## Table of electron affinity, band gap and ionisation energy for films that contain silicon

Each row of the table is one of 12 films that contain silicon. The columns give the electron affinity, band gap and ionisation energy. All entries were obtained with PBE in GPAW 26.7.0. The crystal structures had been relaxed with PBEsol before these calculations.

```
crystal            crystal structure                    film  electron affinity (eV)  band gap (eV)  ionisation energy (eV)
Si2GeSnC2(11-20)                P3m1                   7.0 Å                   4.228          0.149                   4.377
Si2GeSn(11-20)                   R3m         8.1 Å, H-capped                   3.464          1.112                   4.576
Si5Ge(010)                      Imm2         5.8 Å, H-capped                   3.257          1.473                   4.729
SiTe2(110)                     I-42d                   6.7 Å                   3.797          1.039                   4.836
Cd2Si2AsP3(11-20)                  –  8 Å, As at the surface                   4.502          0.502                   5.005
SiC(110)                 zinc blende        10.8 Å, H-capped                   3.178          1.840                   5.018
Si3Ge(11-20)                    P3m1         5.8 Å, H-capped                   2.778          2.299                   5.077
MgSiP2(010)                   Pna2_1                  12.1 Å                   3.933          1.686                   5.619
ZnSiS3(010)                       Cc                   5.6 Å                   4.454          1.690                   6.144
SiO2(001)                   P4_12_12                   5.3 Å                   4.124          3.533                   7.656
SnSiO4(110)                   C222_1                  15.3 Å                   5.656          2.617                   8.273
SiGeO4(100)                  P-42_1m                   4.3 Å                   5.260          3.192                   8.453
```

The band gap and the ionisation energy tend to rise together. This holds for most, though not necessarily all, entries. Si2GeSn(11-20) does not fit this pattern when set beside Cd2Si2AsP3(11-20). Its band gap is larger, 1.112 eV against 0.502 eV. Its ionisation energy is lower, 4.576 eV against 5.005 eV. The tendency also fails for SiC(110) relative to MgSiP2(010). Here SiC(110) is the crystal with the larger band gap, 1.840 eV as opposed to 1.686 eV. Its ionisation energy, however, is lower than that of MgSiP2(010), with 5.018 eV as opposed to 5.619 eV. The largest band gap in the table belongs to SiO2(001), with 3.533 eV. The smallest belongs to Si2GeSnC2(11-20), with 0.149 eV. Taken together, the 3 crystals that contain oxygen average 3.114 eV in band gap. The remaining crystals average 1.310 eV.